Crystals of space group P-3m1: elastic constant C11, volume per atom, shear modulus and formation energy

This screening covers 10 crystals of space group P-3m1. For each crystal, the elastic constant C11, volume per atom, shear modulus and formation energy were computed at the PBEsol level using the unnamed code.

```
crystal     C11 (GPa)  volume per atom (Å³)  shear modulus (GPa)  formation energy (eV/atom)
TaMo3N4         638.8                10.002                  231                     -0.7171
Al2InN3         459.4                 9.701                  154                     -0.7215
Sc5AlN6         437.4                10.671                  159                     -1.9153
Zr3Mo3C2N4      416.0                11.359                  100                     -0.4991
ScAlInN3        407.9                10.684                  134                     -0.9823
Nb4W5           385.4                16.393                  100                     -0.0651
Ti3SnPb2O9      320.3                11.981                   96                     -2.3381
ScInCu2O4       196.9                13.069                   42                     -1.7812
CuAu2Sn3        117.3                21.086                   30                     -0.1775
La2Se3           84.6                28.821                   16                     -1.9474
```

Sorting by elastic constant C11 roughly sorts the crystals by shear modulus as well. Where the elastic constant C11 is higher, the shear modulus is usually higher. Compare Al2InN3 with Sc5AlN6. The elastic constant C11 is 459.4 GPa for Al2InN3 and 437.4 GPa for Sc5AlN6. The shear modulus, however, is 154 GPa for Al2InN3 and 159 GPa for Sc5AlN6, so that of Al2InN3 is lower.